**Crystals of space group P-3m1 that contain nitrogen compared by minimum optical phonon frequencies**

The rows hold 8 crystals of space group P-3m1 that contain nitrogen. Their minimum optical phonon frequencies are calculated values, obtained with PET-OMat-S in UPET. The mean atomic mass was not computed. It is read off the chemical formula.

```
crystal,min. optical phonon at Γ (cm⁻¹),mean atomic mass (u)
Zr7WN8,82,58.4
ZrTi5N6,104,34.6
Hf4Cr2CN,40,105.5
HfRuN2,-364,76.9
Al2PN,100,24.7
YIn2N3,95,60.1
W5Mo3N8,-68,82.4
Hf4Mo2BN,20,116.3
```

Where the minimum optical phonon frequency is higher, the mean atomic mass is mostly lower. Hf4Cr2CN and HfRuN2 go against this. Hf4Cr2CN has the higher minimum optical phonon frequency (40 cm⁻¹ against -364 cm⁻¹) but the higher mean atomic mass (105.5 u against 76.9 u). Where the table gives a negative frequency, that mode is imaginary. So the structure is not stable in the form shown.